## Calculated elastic constant C11, elastic constant C44 and lattice parameter a of crystals of space group I4/mmm

The table lists elastic constant C11, elastic constant C44 and lattice parameter a for 7 crystals of space group I4/mmm. All values were calculated with CHGNet 0.3.0 in the chgnet package.

| crystal | C11 (GPa) | C44 (GPa) | a (Å) |
|---|---|---|---|
| Ba2HfO4 | 192.7 | 37.4 | 4.1966 |
| Ba2ZrO4 | 192.5 | 34.7 | 4.2521 |
| Ba2TiO4 | 162.4 | 33.8 | 4.0538 |
| Ba2PbO4 | 136.6 | 27.0 | 4.3817 |
| La2CoO4 | 166.5 | 22.6 | 4.0466 |
| Ba2Fe2H2Se2O | 95.0 | 19.5 | 4.2055 |
| ZrAu2 | 112.0 | 2.9 | 3.6381 |

Where the elastic constant C44 is higher, the elastic constant C11 is usually higher as well. Compare Ba2TiO4 (elastic constant C44 33.8 GPa, elastic constant C11 162.4 GPa) with La2CoO4 (elastic constant C44 22.6 GPa, elastic constant C11 166.5 GPa). Ba2TiO4 has the higher elastic constant C44, yet the lower elastic constant C11.